Calculated density of states near the Fermi level and substitution energy of point defects in crystals that contain yttrium

This memo reports the density of states near the Fermi level and substitution energy of 10 point defects in crystals that contain yttrium. All values were calculated with PBE using Quantum ESPRESSO.

\begin{tabular}{lrrrr}
\hline
crystal & crystal structure & defect & DOS within 0.4 eV of the Fermi level (states/eV per atom) & substitution energy (eV) \\
\hline
YTaC2 & R-3m & B-doped, cell of 28 atoms & 0.210 & 1.00 \\
BaYCu2O5 & P4/mmm & Li-doped, cell of 36 atoms & 0.440 & -1.78 \\
YNi2Si2 & I4/mmm & Al-doped, cell of 25 atoms & 0.525 & 0.66 \\
YSb & rock salt & Sr-doped, cell of 32 atoms & 0.174 & 0.72 \\
La3Y & P6\_3/mmc & Ca-doped, cell of 24 atoms & 1.760 & 0.12 \\
YCI & – & Lu-doped, sheet, cell of 24 atoms & 0.262 & 0.25 \\
Y2BBr2N & – & C-doped, sheet, cell of 24 atoms & 0.269 & 1.57 \\
YCu4Au & F-43m & Hf-doped, cell of 24 atoms & 0.475 & 0.47 \\
YInN2 & P4/mmm & Zr-doped, cell of 32 atoms & 0.079 & -4.35 \\
YB2 & P6/mmm & C-doped, −1\% biaxial strain in the (0001) plane, cell of 24 atoms & 0.320 & 0.50 \\
\hline
\end{tabular}

The substitution energy ranges from −4.35 eV for Zr-doped YInN2 to 1.57 eV for C-doped Y2BBr2N. Within this set of crystals, the substitution energy shows no evident dependence on the density of states near the Fermi level. All defects considered are neutral. Their energies are given for atoms exchanged with the pure elements.